This page collects 10 crystals of 5 elements together with their densities, which we calculated with PET-MAD-S 1.6 using UPET 0.3.1. Unlike the other columns, the mean atomic mass comes straight from the formula rather than from the calculations.

```json
[
  {"crystal": "In4Ag3AuI4N4 (C2)", "density (g/cm³)": 6.607, "mean atomic mass (u)": 96.5},
  {"crystal": "Cs2SnPbBr2Cl4 (I4/mmm)", "density (g/cm³)": 3.984, "mean atomic mass (u)": 89.3},
  {"crystal": "Ba2SrCdSiGe4 (Cm)", "density (g/cm³)": 5.508, "mean atomic mass (u)": 88.1},
  {"crystal": "Al7Ga2InSb6As4 (Pm)", "density (g/cm³)": 4.495, "mean atomic mass (u)": 73.7},
  {"crystal": "BaNaGaIn2P4 (P-42m)", "density (g/cm³)": 3.882, "mean atomic mass (u)": 64.8},
  {"crystal": "AlGaIn2As2N2 (Pm)", "density (g/cm³)": 5.543, "mean atomic mass (u)": 63.0},
  {"crystal": "Ba2SrTiMoO8 (R3m)", "density (g/cm³)": 4.925, "mean atomic mass (u)": 48.8},
  {"crystal": "ZrHfSiGeO8 (P-1)", "density (g/cm³)": 6.518, "mean atomic mass (u)": 41.5},
  {"crystal": "Zn4Si2GeSnN8 (P1)", "density (g/cm³)": 5.702, "mean atomic mass (u)": 38.8},
  {"crystal": "RbKAlAgF6 (F-43m)", "density (g/cm³)": 4.157, "mean atomic mass (u)": 37.3}
]
```

- No clear trend links the mean atomic mass to the density in the data shown here.
- Looking at the density, the values span from 3.882 g/cm³ for BaNaGaIn2P4 to 6.607 g/cm³ for In4Ag3AuI4N4.
- The 3 crystals that contain nitrogen have a mean density of 5.951 g/cm³, while the others average 4.781 g/cm³.